# Results for crystals that contain hydrogen: band gap and formation energy

Calculations with PBEsol in GPAW provide the band gap and formation energy of 13 crystals that contain hydrogen, which are set out in the table below.

| crystal | structure | band gap (eV) | formation energy (eV/atom) |
|---|---|---|---|
| SiTeH2 | P4/mmm | 0.00 | 0.2207 |
| YInAg2H8 | I-4 | 0.00 | 0.0485 |
| KCuH3 | cubic perovskite | 0.00 | -0.0217 |
| Cs2InTlH6 | Fm-3m | 0.00 | -0.0559 |
| K2MgZnH6 | Fm-3m | 0.24 | -0.1903 |
| Li4SnH4 | I4/m | 0.00 | -0.1993 |
| Li4InH4 | I4/m | 0.00 | -0.2328 |
| Mg3ReH7 | P6_3/mmc | 2.56 | -0.3014 |
| Hf2HC | R-3m | 0.00 | -0.7312 |
| KAgH2O2 | Pm | 1.03 | -0.8930 |
| RbZnH2I3O | Cc | 2.82 | -1.1240 |
| NaMgHBr2 | P2/m | 3.51 | -1.1499 |
| CsHSO4 | P2_1/c | 5.69 | -1.6576 |

As a rough tendency, rather than a strict rule, the formation energy is lower for those crystals whose band gap is larger. K2MgZnH6 runs against this tendency: its band gap of 0.24 eV is larger than that of Hf2HC (0.00 eV), yet its formation energy, -0.1903 eV/atom, is higher than the -0.7312 eV/atom found for Hf2HC.

With PBEsol, band gaps generally come out smaller than in measurements. It should be kept in mind that such calculations do not establish whether every one of these crystals can be synthesised, and some are known only as hypothetical structures.